## Results for crystals of space group R3m: mean nearest-neighbour distance, elastic constant C12, formation energy and density

The calculations used SevenNet-0 as implemented in SevenNet 0.13.0. They were carried out for 21 crystals of space group R3m. The table gives the resulting mean nearest-neighbour distance, elastic constant C12, formation energy and density.

| crystal | mean nearest-neighbour distance (Å) | C12 (GPa) | formation energy (eV/atom) | density (g/cm³) |
|---|---|---|---|---|
| B8AsP3N4 | 1.678 | 331 | -0.249 | 3.619 |
| ZrVCN | 2.147 | 212 | -0.972 | 6.487 |
| BaSnO2F2 | 2.230 | 139 | -2.371 | 5.916 |
| Al2TeC | 2.133 | 33 | -0.009 | 4.168 |
| FeCo3Ni3 | 2.446 | -10 | 0.069 | 9.198 |
| CdHgTeS | 2.663 | 29 | -0.342 | 6.248 |
| LiScTe2 | 2.746 | 17 | -1.010 | 3.739 |
| Mg2Zn3Se2S3 | 2.414 | 45 | -0.977 | 3.644 |
| GeSnPb6C6 | 2.330 | 68 | 1.278 | 8.849 |
| HfTiCO | 2.190 | 153 | -1.796 | 9.396 |
| YAgSO | 2.447 | 72 | -1.717 | 5.782 |
| Al7As6P | 2.455 | 49 | -0.516 | 3.439 |
| AlGa2In2As5 | 2.522 | 38 | -0.313 | 4.912 |
| Zn3CdHgS5 | 2.407 | 45 | -0.608 | 4.906 |
| TiMo2Si2C5 | 1.955 | 163 | -0.027 | 4.989 |
| HgPbTeSe | 2.851 | 26 | -0.304 | 6.586 |
| AlInSbN | 2.140 | 51 | -0.018 | 5.228 |
| AlGaO3 | 1.908 | 178 | -2.422 | 4.870 |
| TaNbC | 2.194 | 173 | -0.573 | 11.130 |
| ZrHfPb2O6 | 2.131 | 93 | -2.539 | 8.661 |
| TaWCN | 2.182 | 252 | -0.364 | 14.722 |

The mean nearest-neighbour distance and the elastic constant C12 tend to move in opposite directions. This holds for most entries. Compare YAgSO with Al2TeC. YAgSO has the larger mean nearest-neighbour distance of the two, 2.447 Å against 2.133 Å. Its elastic constant C12 is still higher, 72 GPa against 33 GPa. This pair is an exception. Split the table into the 4 crystals that contain nitrogen and the others. The mean elastic constant C12 is 212 GPa in the first group. It is 77 GPa in the second.